Table of change in volume per atom, distance to the site's neighbours and maximum gap near the Fermi level for point defects in crystals that contain aluminium

For 8 point defects in crystals that contain aluminium, change in volume per atom, distance to the site's neighbours and maximum gap near the Fermi level were calculated with PBEsol in the unnamed code and are tabulated below.

| crystal | crystal structure | defect | change in volume (%) | mean distance to neighbours (Å) | max. gap near the Fermi level (eV) |
|---|---|---|---|---|---|
| AlGaO3 | R32 | Hg-doped, cell of 40 atoms | 3.55 | 2.219 | 2.7 |
| Al2Ga4AsP5 | Pmm2 | 25% Cd | 3.23 | 2.539 | 1.0 |
| YAlO3 | R32 | Zn-doped, cell of 40 atoms | 1.48 | 2.191 | 4.1 |
| Al2In2S5O | C2 | 25% Sn | 1.36 | 2.626 | 0.4 |
| Al3Sb2As | P3m1 | 12.5% Te | 1.35 | 2.753 | 0.2 |
| Al3InO6 | R3 | Si-doped, cell of 40 atoms | 0.28 | 1.816 | 3.3 |
| Al2InAsP2 | P3m1 | Si-doped, cell of 54 atoms | -0.04 | 2.454 | 1.1 |
| NbAlO4 | Pnc2 | Co-doped, cell of 24 atoms | -0.41 | 1.919 | 1.1 |

Broadly, a crystal with a larger distance to the site's neighbours has a smaller maximum gap near the Fermi level. Compared with Co-doped NbAlO4, Hg-doped AlGaO3 has a larger distance to the site's neighbours (2.219 Å, 1.919 Å) and still a larger maximum gap near the Fermi level (2.7 eV, 1.1 eV). The largest maximum gap near the Fermi level belongs to Zn-doped YAlO3 (4.1 eV), the smallest to Al3Sb2As with 12.5% Te (0.2 eV).